### Calculated values of work function, maximum atomic spin moment and density of states near the Fermi level for films that contain iron

This table holds calculated values, not measured ones: the work function, maximum atomic spin moment and density of states near the Fermi level of 17 films that contain iron, obtained with PW91 in SIESTA. For the structures themselves I relied on a prior relaxation with PBEsol.

| crystal | crystal structure | film | work function (eV) | max. spin moment of an atom (μB) | DOS within 0.2 eV of the Fermi level (states/eV per atom) |
|---|---|---|---|---|---|
| Fe2Ni2AsP(11-20) | R-3m | 7.4 Å | 4.3 | 2.502 | 0.6 |
| Fe2CoRh(110) | P4/mmm | 8.2 Å | 4.6 | 3.078 | 0.7 |
| GaFe3(0001) | P6_3/mmc | 8.2 Å | 4.6 | 2.508 | 0.7 |
| FeCoPt(0001) | – | 12 Å, Pt at the surface | 5.1 | 2.706 | 0.7 |
| Fe3Co(110) | P4/mmm | 7.9 Å | 4.6 | 2.783 | 0.7 |
| CsFe2As2(101) | I4/mmm | 7.2 Å | 3.3 | 2.395 | 0.7 |
| FeCoPd(0001) | – | 12 Å, Pd at the surface | 4.8 | 2.693 | 0.8 |
| FeNi(101) | P4/mmm | 10.1 Å | 4.8 | 2.814 | 0.8 |
| FeGe(001) | P2_13 | 4.6 Å | 4.5 | 2.196 | 0.8 |
| MnFeNiPd(110) | P4mm | 3.8 Å | 4.3 | 4.131 | 0.9 |
| FeCoNi2(110) | Pmmm | 6.0 Å | 4.9 | 2.933 | 0.9 |
| Fe2TeSe(11-20) | P-6m2 | 5.8 Å | 4.5 | 1.953 | 1.0 |
| Fe3Pt(111) | Cu3Au type | 4.2 Å | 4.6 | 2.885 | 1.1 |
| FeNi3(100) | I4/mmm | 5.2 Å | 4.5 | 3.077 | 1.2 |
| FeCo2(0001) | – | 12 Å, Co at the surface | 4.9 | 2.479 | 1.2 |
| FeMo2(11-20) | CdI2 type | 4.3 Å | 4.3 | 2.467 | 1.2 |
| FeCoIr(0001) | – | 12 Å, Ir at the surface | 5.3 | 2.329 | 1.2 |

Of all the crystals here, MnFeNiPd(110) has the largest maximum atomic spin moment (4.131 μB), while Fe2TeSe(11-20) has the smallest (1.953 μB). If I sort the crystals by maximum atomic spin moment, the work functions show no clear pattern along the list. If I take the 5 crystals that contain nickel, their maximum atomic spin moments average 3.091 μB. For the rest of the table the average is 2.539 μB.